### Work function and surface energy for films with (10-10) faces

This table gives the work function and surface energy of 7 films with (10-10) faces. Every value was computed with PBE using Quantum ESPRESSO.

| crystal | crystal structure | film | work function (eV) | surface energy (J/m²) |
|---|---|---|---|---|
| HfN(10-10) | NiAs type | 13.6 Å | 3.8 | 2.04 |
| CuRhO2(10-10) | R-3m | 5.4 Å | 5.0 | 1.43 |
| ZrHf(10-10) | R-3m | 3.7 Å | 3.8 | 1.61 |
| PtSb(10-10) | NiAs type | 7.3 Å | 4.6 | 0.59 |
| FePd(10-10) | R-3m | 4.7 Å | 4.6 | 1.59 |
| Nb2C(10-10) | CdI2 type | 10.9 Å | 3.3 | 3.03 |
| Al3Cu2(10-10) | P-3m1 | 14.4 Å | 4.6 | 1.37 |

In general, a larger work function goes with a lower surface energy in this table. CuRhO2(10-10) and PtSb(10-10) run against this tendency: CuRhO2(10-10) has the larger work function of the two (5.0 eV against 4.6 eV), yet its surface energy is higher (1.43 J/m² against 0.59 J/m²).